# Density, density of states near the Fermi level, mean nearest-neighbour distance and lattice parameter b: calculated values for crystals of space group Pm

This table gives calculated values of the density, density of states near the Fermi level, mean nearest-neighbour distance and lattice parameter b for 7 crystals of space group Pm, obtained with r2SCAN+D3(BJ) in VASP.

```
crystal     density (g/cm³)  DOS within 0.2 eV of the Fermi level (states/eV per atom)  mean nearest-neighbour distance (Å)   b (Å)
TiPtTe2Se2              7.5                                                      0.136                                 2.57  3.7424
ReMoSeS3                6.9                                                      0.508                                 2.40  3.1894
HfTiTe2Se2              6.7                                                      0.275                                 2.65  3.7553
Hf2P3I3                 6.5                                                      0.168                                 2.61  3.8202
ReMoS4                  6.4                                                      0.498                                 2.38  3.1486
ZrTeSe2                 6.0                                                      0.117                                 2.64  3.8371
Ga2In2AsN3              5.7                                                      0.101                                 2.03  3.4151
```

Crystals with a larger lattice parameter b tend to have a larger mean nearest-neighbour distance. The tendency does not hold for Hf2P3I3 and HfTiTe2Se2. The lattice parameter b of Hf2P3I3, 3.8202 Å, is larger than that of HfTiTe2Se2, 3.7553 Å, but its mean nearest-neighbour distance, 2.61 Å, is smaller than the 2.65 Å of HfTiTe2Se2. ZrTeSe2 has the largest lattice parameter b in the table (3.8371 Å). The smallest lattice parameter b is found for ReMoS4 (3.1486 Å). The mean lattice parameter b is 3.7783 Å for the 3 crystals that contain tellurium and 3.3933 Å for all others.